# Overview of volume per atom and formation energy in crystals that contain copper

For 8 crystals that contain copper, the table gives the volume per atom and formation energy calculated with PBEsol in GPAW.

| crystal | volume per atom (Å³) | formation energy (eV/atom) |
|---|---|---|
| ZrCuWO6 (P4_2nm) | 11.5 | -2.18 |
| Cu5AuCl6 (P3m1) | 19.4 | -0.33 |
| Al5CuIr (Cm) | 14.9 | -0.32 |
| Cu5Pd4Sn3 (P3m1) | 14.8 | -0.27 |
| LiIn2Cu (F-43m) | 18.0 | -0.03 |
| AlCu6Pb (Pmm2) | 13.5 | 0.01 |
| NiCu2Ag (P4mm) | 12.5 | 0.11 |
| Cu5Ir (R-3m) | 12.9 | 0.43 |

For this set of crystals, volume per atom and formation energy vary without any clear connection. Formation energy ranges from -2.18 eV/atom for ZrCuWO6 to 0.43 eV/atom for Cu5Ir.